Point defects in crystals that contain fluorine and their calculated maximum atomic spin moment and gap between filled and empty levels

For 6 point defects in crystals that contain fluorine, the maximum atomic spin moment and gap between filled and empty levels were calculated with revPBE, using SIESTA, and are collected in the table that follows. The structures on which these results rest had been relaxed with PBE beforehand.

| crystal | crystal structure | defect | max. spin moment of an atom (μB) | gap between filled and empty levels (eV) |
|---|---|---|---|---|
| CaSnF6 | R-3 | Ga-doped, cell of 32 atoms | 0.16 | 0.000 |
| KBe2BO3F2 | R32 | Ge-doped, cell of 36 atoms | 0.49 | 1.120 |
| KAuF4 | I4/mcm | O-doped, cell of 24 atoms | 0.81 | 0.570 |
| BaIF | P4/nmm | S-doped, cell of 24 atoms | 0.83 | 0.576 |
| MnZnF4 | Cmmm | F vacancy (next to 2 Mn and 1 Zn), cell of 23 atoms | 4.64 | 0.662 |
| CaMnF4 | I4/mcm | Ba-doped, cell of 24 atoms | 4.67 | 2.580 |

The maximum atomic spin moment is largest for Ba-doped CaMnF4, which reaches 4.67 μB, and smallest for Ga-doped CaSnF6, which has 0.16 μB. In most cases, the crystals whose maximum atomic spin moment is larger are also those whose gap between filled and empty levels is larger. Consider, as a counterexample, S-doped BaIF and Ge-doped KBe2BO3F2. The maximum atomic spin moment is 0.83 μB for S-doped BaIF and 0.49 μB for Ge-doped KBe2BO3F2, whereas the gap between filled and empty levels is 0.576 eV and 1.120 eV, so the gap between filled and empty levels of S-doped BaIF is smaller despite its larger maximum atomic spin moment. The maximum atomic spin moment hardly distinguishes the F vacancy in MnZnF4 (4.64 μB) from Ba-doped CaMnF4 (4.67 μB). The gap between filled and empty levels, however, does: 0.662 eV for the F vacancy in MnZnF4, 2.580 eV for Ba-doped CaMnF4.